A table of crystals that contain selenium: density, elastic constant C33 and volume per atom

What follows is a set of 10 crystals that contain selenium, with the density, elastic constant C33 and volume per atom of each worked out by calculation with CHGNet 0.3.0+D3(BJ) in the chgnet package.

```
crystal   structure  density (g/cm³)  C33 (GPa)  volume per atom (Å³)
Zn2SeS          R3m             4.76      121.4                  21.1
ZnCdSeS        P3m1             5.02      105.5                  23.9
Al2SeS        P-3m1             3.15       86.5                  21.8
MgZnSeS        P3m1             3.69       84.8                  22.6
ZnHgSeS        P3m1             6.46       83.0                  24.2
Mg2SeS          R3m             2.76       71.1                  24.0
Hg2SeS          R3m             7.73       67.4                  27.5
Cd2SeS          R3m             5.18       56.2                  26.9
Bi2Te2Se       R-3m             7.87       50.8                  31.7
HfSe2     CdI2 type             7.80       44.2                  23.9
```

On the whole, crystals with a larger volume per atom have a lower elastic constant C33, though the rule is not strict. The comparison of Hg2SeS with HfSe2 goes against the trend. With 27.5 Å³ to 23.9 Å³, Hg2SeS has the larger volume per atom, but with 67.4 GPa to 44.2 GPa, its elastic constant C33 is the higher of the two. ZnCdSeS (23.9 Å³) and Mg2SeS (24.0 Å³) are a near match in volume per atom. In elastic constant C33, however, they stand well apart, at 105.5 GPa and 71.1 GPa.